Table of density of states near the Fermi level and Fermi velocity for crystals of three elements

For 7 crystals of three elements, the density of states near the Fermi level and Fermi velocity were calculated with vdW-DF-C09. The program used was SIESTA 5.4.2. The table below shows the results. The structures used here are not relaxed with the same method. They were relaxed earlier with PBE+D3(BJ). The column with the mean atomic mass was not calculated. It is obtained from the formula of each crystal.

```
crystal         DOS within 0.2 eV of the Fermi level (states/eV per atom)  mean Fermi velocity (×10⁵ m/s)  mean atomic mass (u)
PdTeSe (P3m1)                                                        0.44                           6.356                   104
PtTeSe (P3m1)                                                        0.33                           5.443                   134
ZrTeSe (P3m1)                                                        0.25                           4.171                    99
HfTeSe (P3m1)                                                        0.20                           4.145                   128
CuBiSe2 (P3m1)                                                       0.40                           4.013                   108
NbTeS (R3m)                                                          0.82                           3.266                    84
LaZrBr2 (R3m)                                                        1.13                           1.024                    97
```

The density of states near the Fermi level and the mean atomic mass tend to move in opposite directions: a higher density of states near the Fermi level usually goes with a lower mean atomic mass. CuBiSe2 and ZrTeSe do not follow this tendency. CuBiSe2 has the higher density of states near the Fermi level (0.40 states/eV per atom against 0.25 states/eV per atom), but its mean atomic mass is higher (108 u against 99 u). Of all crystals in the table, LaZrBr2 has the highest density of states near the Fermi level and HfTeSe the lowest.